This entry gives band gap, mean nearest-neighbour distance and layer spacing for 7 sheets that contain antimony. The values come from r2SCAN+D3(BJ) calculations in VASP.

| crystal | form | band gap (eV) | mean nearest-neighbour distance (Å) | layer spacing (Å) |
|---|---|---|---|---|
| GaSb3Te2Se4 | 2 layers | 0.24 | 2.7328 | 9.715 |
| BiSb3Se6 | 2 layers | 0.58 | 2.7919 | 9.735 |
| BiSbSe3 | turned 180°, Se over a deeper Se | 0.69 | 2.8545 | 9.807 |
| ScSb3Te2Se4 | 2 layers | 0.19 | 2.7865 | 9.916 |
| BiSb3Te3S3 | 2 layers | 0.51 | 2.7961 | 9.972 |
| Sb2Te3 | 3 layers | 0.49 | 3.0291 | 10.354 |
| BiSbTe3 | 3 layers | 0.61 | 3.0570 | 10.417 |

For layer spacing, the top value is 10.417 Å, for BiSbTe3. The bottom value is 9.715 Å, for GaSb3Te2Se4. The mean nearest-neighbour distance follows the layer spacing in most cases. A larger layer spacing tends to mean a larger mean nearest-neighbour distance. Compare ScSb3Te2Se4 with BiSb3Se6. ScSb3Te2Se4 has the larger layer spacing (9.916 Å against 9.735 Å), but its mean nearest-neighbour distance is smaller (2.7865 Å against 2.7919 Å).